Summary of band gaps for crystals that contain bromine

Listed below are 7 crystals that contain bromine together with their band gaps. These values were obtained from HSE06@PBE calculations in GPAW 26.7.0. All crystal structures had been relaxed with rev-vdW-DF2 before the present calculations were made. Unlike the other columns, the mean atomic mass derives from the chemical formula alone.

| crystal | structure | mean atomic mass (u) | band gap (eV) |
|---|---|---|---|
| SiPBr | Ima2 | 46.32 | 1.657 |
| Ga2PBr | P-6m2 | 62.58 | 1.448 |
| WMoBr4O4 | Pm | 66.34 | 2.143 |
| GaTlBr2Cl2 | C2/m | 84.14 | 3.005 |
| CdPbBr4 | P2/m | 106.54 | 3.537 |
| SnIBr | P3m1 | 108.50 | 2.540 |
| PbBr2 | Pnma | 122.34 | 3.286 |

A tendency is apparent: where the mean atomic mass is higher, the band gap is usually larger as well. One exception is Ga2PBr, compared with SiPBr. Although the mean atomic mass of Ga2PBr is higher (62.58 u against 46.32 u), its band gap (1.448 eV) is smaller than that of SiPBr (1.657 eV).